Calculated change in volume per atom and maximum gap near the Fermi level of point defects in crystals that contain silicon

Below we give the change in volume per atom and maximum gap near the Fermi level for 12 point defects in crystals that contain silicon, as calculated with PBEsol in VASP 6.6.1.

```
crystal     crystal structure                                             defect  change in volume (%)  max. gap near the Fermi level (eV)
SiO2                   P3_221                                           11.1% Ga                  3.20                                 5.2
Si2GeO6                    C2                          V-doped, cell of 36 atoms                  1.74                                 3.3
Si3Ge3N8                   P3                         Sn-doped, cell of 28 atoms                  2.46                                 3.0
Si5SnN8                    Pm                         Ge-doped, cell of 28 atoms                  1.60                                 2.8
La2Ti2SiO9               C2/m                          Y-doped, cell of 28 atoms                 −2.21                                 2.7
Tl2SiF6                 Fm-3m                         Zn-doped, cell of 36 atoms                  0.99                                 2.6
SiGe3O8                  Immm                                            11.1% B                 −0.38                                 2.4
SiC                    P6_3mc                         Al-doped, cell of 48 atoms                  0.67                                 1.7
SiGe2SnO8                  C2                         Bi-doped, cell of 24 atoms                  6.07                                 1.5
ZnSiN2                   P3m1  25% In, −0.75% biaxial strain in the (0001) plane                  2.72                                 0.9
SiGe4SnN8                C2/m                         Sb-doped, cell of 28 atoms                  3.67                                 0.4
ZnAg2SiO4                  Pc                         Ge-doped, cell of 32 atoms                  1.53                                 0.3
```

We find no clear trend linking the change in volume per atom to the maximum gap near the Fermi level across these crystals. Bi-doped SiGe2SnO8 has the largest change in volume per atom in the table (6.07 %), and Y-doped La2Ti2SiO9 has the smallest change in volume per atom (−2.21 %). Averaged over the 3 crystals that contain tin, the change in volume per atom is 3.78 %. The other crystals give a mean of 1.19 %.